For 7 crystals of space group P4/mmm I computed the density of states near the Fermi level and maximum atomic orbital moment with PBEsol+SOC in VASP 6.6.1. The table gives the results. All structures come from an earlier relaxation with r2SCAN. Unlike the other columns, the mean atomic mass follows directly from the formula.

| crystal | DOS within 0.2 eV of the Fermi level (states/eV per atom) | mean atomic mass (u) | max. orbital moment of an atom (μB) |
|---|---|---|---|
| NbCo6Mo | 1.051 | 67.8 | 0.05 |
| Cr5AlSi4 | 0.947 | 39.9 | 0.01 |
| HfNbV2N4 | 0.737 | 53.7 | 0.01 |
| CaNiO2 | 0.616 | 32.7 | 0.06 |
| SrLaFe2O5 | 0.453 | 46.5 | 0.04 |
| SrYFe2O5 | 0.431 | 40.9 | 0.04 |
| Ba2TiRuO6 | 0.379 | 52.0 | 0.01 |

There is no clear pattern connecting the density of states near the Fermi level with the mean atomic mass in these data. Of all entries, NbCo6Mo shows the highest density of states near the Fermi level, at 1.051 states/eV per atom, while the lowest density of states near the Fermi level belongs to Ba2TiRuO6, at 0.379 states/eV per atom. The 4 crystals that contain oxygen have a mean density of states near the Fermi level of 0.470 states/eV per atom, the others one of 0.912 states/eV per atom.

I cannot tell from calculations of this kind whether all of these crystals can be made, and some exist only on paper.